The table below lists the Debye temperature, bulk modulus and band gap of 10 crystals of space group C2/m, all calculated with PBEsol in the unnamed code.

\begin{tabular}{lrrr}
\hline
crystal & elastic Debye temperature (K) & bulk modulus (GPa) & band gap (eV) \\
\hline
Pb5SeS4 & 226 & 59 & 0.189 \\
ScGa4In3O12 & 520 & 188 & 1.883 \\
CoRuSi4 & 484 & 193 & 0.000 \\
SiGe & 451 & 81 & 0.438 \\
InCuSe2 & 227 & 70 & 0.000 \\
CaCu2Sn2 & 266 & 70 & 0.000 \\
RuOs3P8 & 576 & 222 & 0.717 \\
Al2GaCu3S6 & 315 & 81 & 0.937 \\
Mg2ZnC3N6 & 460 & 108 & 2.881 \\
LuYO3 & 357 & 157 & 4.141 \\
\hline
\end{tabular}

At the upper end of the Debye temperature range is RuOs3P8, with 576 K. At the lower end is Pb5SeS4, with 226 K. Looking at bulk modulus and Debye temperature side by side, most crystals with a higher bulk modulus also show a higher Debye temperature. One exception is CoRuSi4. Its bulk modulus is higher than that of ScGa4In3O12 (193 GPa against 188 GPa), yet its Debye temperature is lower (484 K against 520 K). Grouping the rows helps here: the crystals that contain copper, 3 in all, have a mean Debye temperature of 269 K, and the others have a mean of 439 K.